For each of 9 films that contain nickel, we calculated the density of states near the Fermi level and work function with AM05, using SIESTA 5.4.2, and the results are collected in the table below. Keep in mind that a different method, PBEsol, was used to relax the crystal structures before these calculations were done.

```
crystal	crystal structure	film	DOS within 0.2 eV of the Fermi level (states/eV per atom)	work function (eV)
NiPt(11-20)	WC type	8.0 Å	1.659	4.735
NiCu(10-10)	R-3m	3.6 Å	1.395	4.723
CoNiW2(110)	Pmmm	6.4 Å	1.102	4.765
Fe2Ni3Pt3(111)	–	8 Å, Pt at the surface	0.811	5.346
InNi2Sb(100)	Pmn2_1	3.8 Å	0.780	4.103
ZnInNiBi(11-20)	P3m1	6.4 Å	0.650	4.083
Al4Ni3(001)	C2/m	4.5 Å	0.607	4.151
CoNiSi2(001)	P2_1	8.8 Å	0.488	4.584
NiRuSi2(110)	P4/mmm	4.1 Å	0.443	4.853
```

We looked for a connection between density of states near the Fermi level and work function in these data but found none that is clear.